Computed elastic constant C44 and band gap of crystals of space group P3m1 that contain tin

The elastic constant C44 and band gap shown in the table for 8 crystals of space group P3m1 that contain tin are not measured but computed, using PBE as implemented in VASP 6.6.1.

| crystal | C44 (GPa) | band gap (eV) |
|---|---|---|
| K2Sn2SbAs | 12.61 | 0.25 |
| Cd2SnSeS2 | 14.43 | 0.00 |
| GeSn2Te2Se | 21.26 | 0.38 |
| SnPb2SeS2 | 23.93 | 0.15 |
| SiGe3Sn2 | 31.06 | 0.00 |
| Si3Sn | 36.28 | 0.00 |
| Si3Ge2Sn | 40.99 | 0.00 |
| Si3SnC4 | 119.25 | 1.09 |

Comparing the elastic constant C44 with the band gap across the table, we find no consistent pattern connecting them.